**Table of density of states near the Fermi level, change in volume per atom and distance to the site's neighbours for phosphorus-doped crystals**

In the table, 8 phosphorus-doped crystals are listed together with their density of states near the Fermi level, change in volume per atom and distance to the site's neighbours, obtained from r2SCAN+D3(BJ)-ATM calculations performed in the unnamed code.

```json
[
  {"crystal": "V2AlC", "crystal structure": "P6_3/mmc", "defect": "P-doped, cell of 32 atoms", "DOS within 0.4 eV of the Fermi level (states/eV per atom)": 0.579, "change in volume (%)": 3.1, "mean distance to neighbours (Å)": 2.17},
  {"crystal": "HfTa3C4", "crystal structure": "Pm-3m", "defect": "P-doped, cell of 32 atoms", "DOS within 0.4 eV of the Fermi level (states/eV per atom)": 0.298, "change in volume (%)": 2.8, "mean distance to neighbours (Å)": 2.42},
  {"crystal": "NbSiC2", "crystal structure": "P6_3mc", "defect": "P-doped, cell of 32 atoms", "DOS within 0.4 eV of the Fermi level (states/eV per atom)": 0.374, "change in volume (%)": 2.3, "mean distance to neighbours (Å)": 2.35},
  {"crystal": "TaSiC2", "crystal structure": "P3m1", "defect": "P-doped, cell of 48 atoms", "DOS within 0.4 eV of the Fermi level (states/eV per atom)": 0.140, "change in volume (%)": 2.1, "mean distance to neighbours (Å)": 2.18},
  {"crystal": "Hf4InN3", "crystal structure": "P6_3/mmc", "defect": "P-doped, cell of 48 atoms", "DOS within 0.4 eV of the Fermi level (states/eV per atom)": 0.234, "change in volume (%)": 1.9, "mean distance to neighbours (Å)": 2.40},
  {"crystal": "NbC", "crystal structure": "rock salt", "defect": "P-doped, cell of 54 atoms", "DOS within 0.4 eV of the Fermi level (states/eV per atom)": 0.363, "change in volume (%)": 1.7, "mean distance to neighbours (Å)": 2.42},
  {"crystal": "Pt5Te2Se8", "crystal structure": "P-3m1", "defect": "P-doped, cell of 45 atoms", "DOS within 0.4 eV of the Fermi level (states/eV per atom)": 0.251, "change in volume (%)": -0.7, "mean distance to neighbours (Å)": 2.41},
  {"crystal": "Hf5Te4", "crystal structure": "I4/m", "defect": "P-doped, cell of 27 atoms", "DOS within 0.4 eV of the Fermi level (states/eV per atom)": 0.569, "change in volume (%)": -1.1, "mean distance to neighbours (Å)": 2.68}
]
```

The densities of states near the Fermi level and changes in volume per atom in the table show no consistent connection. A comparison of P-doped V2AlC and P-doped Hf5Te4 shows that a similar density of states near the Fermi level (0.579 states/eV per atom, 0.569 states/eV per atom) does not imply a similar change in volume per atom (3.1 %, -1.1 %).